The table lists the mean nearest-neighbour distance, Debye temperature and minimum optical phonon frequency of 12 crystals of space group Cc, calculated with PET-MAD-S 1.6 in UPET 0.3.1.

| crystal | mean nearest-neighbour distance (Å) | elastic Debye temperature (K) | min. optical phonon at Γ (cm⁻¹) |
|---|---|---|---|
| Si3Ge3N8 | 1.764 | 764 | 133.35 |
| HfSi3Ge2N8 | 1.768 | 621 | 91.23 |
| TiWO5 | 1.799 | 456 | 91.91 |
| AlGaS3 | 2.234 | 346 | 81.12 |
| Si5GeP8 | 2.241 | 447 | 64.11 |
| GaAuS3 | 2.336 | 224 | 78.82 |
| AlAuS3 | 2.352 | 278 | 82.00 |
| NaHgAsS3 | 2.386 | 192 | 34.60 |
| Si2Ge3Sn | 2.435 | 340 | 60.80 |
| ZrTi3Si4 | 2.488 | 590 | 154.13 |
| SrLa2P2Cl2 | 2.884 | 243 | 51.76 |
| BiSbTe3 | 2.897 | 105 | 30.00 |

Of all entries, ZrTi3Si4 reaches the highest minimum optical phonon frequency (154.13 cm⁻¹), while BiSbTe3 shows the lowest (30.00 cm⁻¹). In general, the Debye temperature rises with the minimum optical phonon frequency, although not in every case.

The tendency does not hold between AlAuS3 and Si5GeP8: the minimum optical phonon frequency is 82.00 cm⁻¹ for AlAuS3 and 64.11 cm⁻¹ for Si5GeP8, but the Debye temperature is 278 K for AlAuS3 and 447 K for Si5GeP8, so AlAuS3 has the lower Debye temperature. A further exception is GaAuS3. Compared with Si2Ge3Sn, it shows a higher minimum optical phonon frequency (78.82 cm⁻¹ versus 60.80 cm⁻¹) but a Debye temperature that is lower (224 K versus 340 K). Among the 5 crystals that contain silicon, the mean minimum optical phonon frequency is 100.72 cm⁻¹, against 64.32 cm⁻¹ for all other entries.